**Work function, mean nearest-neighbour distance, density of states near the Fermi level and maximum atomic spin moment of films that contain niobium**

Each row is one of 12 films that contain niobium. The columns give work function, mean nearest-neighbour distance, density of states near the Fermi level and maximum atomic spin moment. Every value was calculated with PBEsol, using GPAW 26.7.0.

<table>
<tr><th>crystal</th><th>crystal structure</th><th>film</th><th>work function (eV)</th><th>mean nearest-neighbour distance (Å)</th><th>DOS within 0.2 eV of the Fermi level (states/eV per atom)</th><th>max. spin moment of an atom (μB)</th></tr>
<tr><td>NbFe2(10-10)</td><td>P6_3/mmc</td><td>8.1 Å</td><td>4.32</td><td>2.44</td><td>1.517</td><td>2.1</td></tr>
<tr><td>NbMn(010)</td><td>–</td><td>11 Å, Mn at the surface</td><td>4.53</td><td>2.53</td><td>1.096</td><td>1.6</td></tr>
<tr><td>Nb5Mn3Cr2(010)</td><td>–</td><td>11 Å, Cr at the surface</td><td>4.65</td><td>2.52</td><td>1.091</td><td>1.5</td></tr>
<tr><td>Nb5Mn3Fe2(010)</td><td>–</td><td>11 Å, Fe at the surface</td><td>4.32</td><td>2.53</td><td>1.017</td><td>1.4</td></tr>
<tr><td>NbFeCoSi(110)</td><td>F-43m</td><td>4.1 Å</td><td>4.30</td><td>2.36</td><td>0.911</td><td>0.0</td></tr>
<tr><td>NbMnP(010)</td><td>Pnma</td><td>3.6 Å</td><td>4.39</td><td>2.38</td><td>0.866</td><td>1.5</td></tr>
<tr><td>Nb4V2C3(10-10)</td><td>–</td><td>8 Å, V at the surface</td><td>3.47</td><td>2.10</td><td>0.820</td><td>1.1</td></tr>
<tr><td>NbV3C2(10-10)</td><td>–</td><td>10 Å, Nb at the surface</td><td>3.45</td><td>2.01</td><td>0.745</td><td>0.0</td></tr>
<tr><td>NbCrSi4(0001)</td><td>–</td><td>9 Å, Cr at the surface</td><td>4.57</td><td>2.50</td><td>0.672</td><td>2.1</td></tr>
<tr><td>NbCrC2(001)</td><td>–</td><td>9 Å, Cr at the surface</td><td>4.73</td><td>2.04</td><td>0.608</td><td>1.8</td></tr>
<tr><td>TiNbO4(100)</td><td>I-4m2</td><td>3.9 Å</td><td>3.99</td><td>1.86</td><td>0.387</td><td>0.0</td></tr>
<tr><td>NbWMo3C5(010)</td><td>–</td><td>14 Å, Nb at the surface</td><td>3.95</td><td>2.15</td><td>0.368</td><td>0.3</td></tr>
</table>

The trend is positive. A larger maximum atomic spin moment usually comes with a larger work function. NbFe2(10-10) and Nb5Mn3Cr2(010) form an exception. NbFe2(10-10) has a larger maximum atomic spin moment (2.1 μB against 1.5 μB). Its work function is smaller all the same (4.32 eV against 4.65 eV).